The density and lattice parameter a given here for 14 crystals of space group P-3m1 that contain tin are calculated values (PBEsol, SIESTA).

```
crystal	density (g/cm³)	a (Å)
Ge2SnS3	4.748	3.894
Cd2SnS3	5.744	3.927
Hg2SnS3	7.987	3.946
Ni5CuSn6	8.607	3.989
GeSn2S3	4.977	3.996
SnPb2S3	6.841	4.159
GeSn2Se3	5.925	4.163
Ge3Sn	5.309	4.201
Ge2SnTe2Se	6.216	4.220
Ge2SnTe3	6.353	4.299
Ba4HgSnS6	5.166	4.373
GeSn2Te3	6.422	4.380
Sn3Te2Se	6.405	4.393
BaGa3Sn2	6.428	4.955
```

With 4.955 Å, the lattice parameter a of BaGa3Sn2 is the largest in the set. With 3.894 Å, that of Ge2SnS3 is the smallest. The lattice parameter a and the density show no systematic relation here.

The 6 crystals that contain sulfur have a mean lattice parameter a of 4.049 Å, compared with 4.325 Å for the others. Descending the group in the series GeSn2S3 3.996 Å, GeSn2Se3 4.163 Å, GeSn2Te3 4.380 Å raises the lattice parameter a at every step.